## Calculated volume per atom and formation energy of crystals of space group P4/mmm that contain molybdenum

The volume per atom and formation energy were calculated for 8 crystals of space group P4/mmm that contain molybdenum. The method is PET-MAD-S 1.6. The program is UPET. The mean atomic mass is not a calculated result. It follows from the formula.

| crystal | mean atomic mass (u) | volume per atom (Å³) | formation energy (eV/atom) |
|---|---|---|---|
| WMo3 | 118 | 15.86 | 0.00 |
| TaMo5 | 110 | 16.10 | -0.08 |
| PtRhMo6 | 109 | 15.26 | 0.04 |
| TaNb2Mo3 | 109 | 16.82 | -0.13 |
| NbRu2Mo | 98 | 15.20 | -0.04 |
| TiMo5 | 88 | 15.84 | -0.09 |
| TiNb2Mo3 | 87 | 16.59 | -0.09 |
| Cu2RuMo | 81 | 13.25 | 0.34 |

Crystals with a higher formation energy mostly have a smaller volume per atom. One exception is TaMo5. It has a higher formation energy than TiMo5 (-0.08 eV/atom against -0.09 eV/atom), but a larger volume per atom (16.10 Å³ against 15.84 Å³).